**Lattice parameter a and elastic constant C33 of crystals of space group P-3m1 that contain oxygen**

The table lists the lattice parameter a and elastic constant C33 of 11 crystals of space group P-3m1 that contain oxygen. All values were calculated with PBEsol in Quantum ESPRESSO.

| crystal | a (Å) | C33 (GPa) |
|---|---|---|
| La2SeO2 | 4.05 | 169 |
| La2SO2 | 4.01 | 168 |
| La2O3 | 3.91 | 134 |
| BaSr2O3 | 3.71 | 154 |
| Sr2CaO3 | 3.53 | 184 |
| YAl2InO6 | 3.34 | 295 |
| ScInCu2O4 | 3.24 | 353 |
| ScAl2InO6 | 3.24 | 314 |
| ScGaCu2O4 | 3.09 | 446 |
| ScAlCu2O4 | 3.02 | 490 |
| AlGaAg2O4 | 2.93 | 467 |

The elastic constant C33 is highest for ScAlCu2O4, with 490 GPa. It is lowest for La2O3, with 134 GPa. Sorting by elastic constant C33 roughly sorts by lattice parameter a in the opposite direction. The match is not exact.

La2SeO2 and La2O3 do not fit the tendency. The elastic constant C33 is 169 GPa for La2SeO2 and 134 GPa for La2O3. The lattice parameter a is 4.05 Å for La2SeO2 and 3.91 Å for La2O3, so the lattice parameter a of La2SeO2 is larger. ScAlCu2O4 490 GPa, ScGaCu2O4 446 GPa, ScInCu2O4 353 GPa: one element is replaced by the one below it in the same group. The elastic constant C33 goes down every time. Averaged over the 3 crystals that contain copper, the elastic constant C33 is 430 GPa. Averaged over all others, it is 236 GPa.